Results for films with (110) faces: work function and density of states near the Fermi level

The table covers 8 films with (110) faces. Their work function and density of states near the Fermi level were obtained from calculations with vdW-DF-cx in VASP. All calculations start from structures previously relaxed with PBE.

```
crystal	crystal structure	film	work function (eV)	DOS within 0.2 eV of the Fermi level (states/eV per atom)
HfTi2N3(110)	I4/mmm	8.7 Å	2.663	0.49
Ti2N(110)	I4_1/amd	7.3 Å	3.450	0.94
W(110)	bcc	13.5 Å	4.977	0.63
CrS2(110)	I-42d	9.0 Å	5.572	0.38
Al2CoCu(110)	P4/mmm	6.1 Å	4.829	0.58
Fe2NiCu(110)	P4/mmm	7.1 Å	4.624	0.86
FeRu(110)	CsCl type	10.5 Å	5.009	1.48
HfRu(110)	–	9 Å, Hf at the surface	4.579	0.61
```

Work function and density of states near the Fermi level show no consistent trend with respect to each other here. With almost equal work functions, 4.977 eV and 5.009 eV, W(110) and FeRu(110) still differ clearly in density of states near the Fermi level: 0.63 states/eV per atom against 1.48 states/eV per atom. CrS2(110) marks the upper end of the work function range with 5.572 eV, and HfTi2N3(110) the lower end with 2.663 eV.